**Calculated formation energy, lattice parameter c and shear modulus for crystals of space group Pca2_1 that contain oxygen**

Calculations with MACE-MPA-0 in MACE give the formation energy, lattice parameter c and shear modulus of 8 crystals of space group Pca2_1 that contain oxygen. The table collects the results.

\begin{tabular}{lrrr}
\hline
crystal & formation energy (eV/atom) & c (Å) & shear modulus (GPa) \\
\hline
LiGeNO & -1.26 & 5.042 & 58.23 \\
ZnAlNO & -1.56 & 5.159 & 74.13 \\
TiNbO4 & -2.90 & 5.628 & 52.53 \\
CdSnO3 & -1.49 & 5.583 & 54.84 \\
HfO2 & -3.71 & 5.087 & 104.61 \\
LiSnNO & -0.98 & 5.443 & 36.35 \\
CuSnO3 & -1.24 & 5.311 & 58.62 \\
ZnSnO3 & -1.64 & 5.330 & 66.54 \\
\hline
\end{tabular}

The shear modulus reaches its maximum for HfO2 and its minimum for LiSnNO. The two values are 104.61 GPa and 36.35 GPa. An inverse trend is visible. Crystals with a larger lattice parameter c mostly show a lower shear modulus.

Not every pair follows this. ZnAlNO has a lattice parameter c of 5.159 Å, and LiGeNO one of 5.042 Å. The shear modulus of ZnAlNO is higher, however, at 74.13 GPa compared with 58.23 GPa. Consider the 4 crystals that contain tin. Their mean shear modulus is 54.09 GPa. The remaining crystals average 72.38 GPa.